Calculated maximum atomic spin moments of crystals of three elements

The table lists the maximum atomic spin moments of 11 crystals of three elements, calculated with LAK in VASP 6.6.1. The crystal structures had been relaxed beforehand with PBEsol. Mean atomic mass is included as a quantity fixed by the formula, independent of the calculations.

| crystal | max. spin moment of an atom (μB) | mean atomic mass (u) |
|---|---|---|
| MnZnTe2 (R3m) | 4.39 | 93.9 |
| CoRhRu (P3m1) | 2.07 | 87.6 |
| Mn3Zn2Au (P-3m1) | 3.95 | 82.1 |
| MnInBr3 (R3m) | 4.53 | 81.9 |
| InFe3C (Pm-3m) | 2.40 | 58.9 |
| FeCoNi (P3m1) | 2.84 | 57.8 |
| K4CuAs2 (R-3m) | 0.19 | 52.8 |
| FeCoB (Cm) | 2.62 | 41.9 |
| Mn3TeO6 (R3) | 4.50 | 38.8 |
| NbVO4 (I4_1md) | 1.74 | 34.6 |
| CaMnO3 (Pnma) | 2.84 | 28.6 |

Among the crystals listed, MnInBr3 has the largest maximum atomic spin moment (4.53 μB) and K4CuAs2 the smallest (0.19 μB). No clear relation between mean atomic mass and maximum atomic spin moment is evident in this table. The 5 crystals that contain manganese have a mean maximum atomic spin moment of 4.04 μB, compared with 1.98 μB for the rest.